Calculated mean nearest-neighbour distance, maximum zone-centre phonon frequency without LO shift, formation energy and minimum optical phonon frequency of crystals that contain niobium

The table lists 12 crystals that contain niobium with their mean nearest-neighbour distance, maximum zone-centre phonon frequency without LO shift, formation energy and minimum optical phonon frequency. All values were calculated with PET-OMat-S in UPET.

```
crystal        structure  mean nearest-neighbour distance (Å)  max. phonon at Γ, no LO shift (cm⁻¹)  formation energy (eV/atom)  min. optical phonon at Γ (cm⁻¹)
Hf3Nb2WN6           Cmmm                                2.208                                   570                      −1.189                             −197
Zr3Nb2WN6           Cmmm                                2.222                                   538                      −1.179                             −189
TiNb3N2             Imm2                                2.085                                   602                      −0.937                              139
Ti2TaNbB8           Pmmm                                1.985                                   835                      −0.883                              171
Nb3Si4As2           C222                                2.593                                   377                      −0.422                              119
NbBiSe4               Cm                                2.642                                   248                      −0.416                               41
TaNb2PdSi4            Pm                                2.541                                   370                      −0.377                               82
Nb3Ni3Si2GeSn         Pm                                2.404                                   455                      −0.344                               77
TaNbRhRu5           Pmm2                                2.748                                   197                      −0.212                              104
Nb2VRe              P2/m                                2.725                                   280                      −0.121                              146
Nb6ZnNi             Pm-3                                2.626                                   261                      −0.030                               91
NbMo                R-3m                                2.746                                   206                       0.270                              169
```

NbMo has the highest formation energy in the table, 0.270 eV/atom. Hf3Nb2WN6 has the lowest, −1.189 eV/atom. In general, a higher formation energy goes with a larger mean nearest-neighbour distance. Compare Ti2TaNbB8 with Hf3Nb2WN6. The formation energy is −0.883 eV/atom for Ti2TaNbB8 and −1.189 eV/atom for Hf3Nb2WN6. The mean nearest-neighbour distance is 1.985 Å for Ti2TaNbB8 and 2.208 Å for Hf3Nb2WN6, so it is smaller for the crystal with the higher formation energy. The 3 crystals that contain nitrogen have a mean formation energy of −1.102 eV/atom. The others have a mean of −0.282 eV/atom. Negative entries in the phonon table mark imaginary frequencies. Where one appears, the structure is not stable in this form.